### Formation energy, band gap and effective hole mass for a set of crystals that contain hafnium

Here we look at 6 crystals that contain hafnium. Their formation energy, band gap and effective hole mass were calculated in GPAW with PBEsol, and the table below shows the results. The mean atomic mass in the table is not a result of the calculations, since it follows directly from the chemical formula.

| crystal | structure | mean atomic mass (u) | formation energy (eV/atom) | band gap (eV) | hole mass (mₑ) |
|---|---|---|---|---|---|
| HfSi7C8 | P3m1 | 29.4 | -0.157 | 0.9 | 0.82 |
| Zr3HfO8 | P2 | 48.3 | -3.505 | 4.3 | 2.16 |
| Ba4ZrHfTi2O12 | I4/mmm | 55.3 | -3.280 | 2.3 | 1.21 |
| BaSrHfSnO6 | P2/m | 61.8 | -2.858 | 3.5 | 1.13 |
| SrHf2PbO6 | P4/nbm | 74.8 | -2.981 | 3.2 | 1.33 |
| Hf2SeN2 | P-3m1 | 92.8 | -1.721 | 0.5 | 0.38 |

The band gap ranges from 0.5 eV for Hf2SeN2 up to 4.3 eV for Zr3HfO8. If you plot the band gap against the effective hole mass, most points follow a rising trend, so a larger effective hole mass usually means a larger band gap. Contrary to this tendency, Ba4ZrHfTi2O12 has a larger effective hole mass than BaSrHfSnO6 (1.21 mₑ against 1.13 mₑ), while its band gap is smaller (2.3 eV against 3.5 eV).

The calculations cannot tell us whether each of these crystals can be made, and a few of them exist only on paper.